# Calculated minimum direct gap, volume per atom, density and maximum zone-centre phonon frequency without LO shift for crystals that contain bromine

Using VASP and the PBEsol method, we computed the minimum direct gap, volume per atom, density and maximum zone-centre phonon frequency without LO shift for 7 crystals that contain bromine, and the table gathers them in one place.

| crystal | minimum direct gap (eV) | volume per atom (Å³) | density (g/cm³) | max. phonon at Γ, no LO shift (cm⁻¹) |
|---|---|---|---|---|
| K2PtBr6 (P4/mnc) | 1.354 | 29.6 | 4.688 | 235.28 |
| Ag2PdBr4 (P4/mmm) | 0.579 | 24.8 | 6.133 | 272.06 |
| Li5BrCl4 (Immm) | 5.513 | 16.9 | 2.512 | 376.34 |
| RbBrF6 (R-3) | 4.034 | 16.3 | 3.558 | 553.95 |
| MgSnPbBr6 (P312) | 1.901 | 31.1 | 4.923 | 202.56 |
| SnBrCl (Cmmm) | 1.773 | 33.1 | 3.913 | 210.21 |
| RbAuBr4 (P2_1/c) | 1.537 | 33.2 | 5.023 | 248.43 |

Crystals with a higher maximum zone-centre phonon frequency without LO shift tend to have a smaller volume per atom. One exception is RbAuBr4. Its maximum zone-centre phonon frequency without LO shift of 248.43 cm⁻¹ is higher than the 202.56 cm⁻¹ of MgSnPbBr6, but its volume per atom, at 33.2 Å³, is larger than that of MgSnPbBr6, at 31.1 Å³. The highest maximum zone-centre phonon frequency without LO shift belongs to RbBrF6 (553.95 cm⁻¹), while MgSnPbBr6 has the lowest (202.56 cm⁻¹).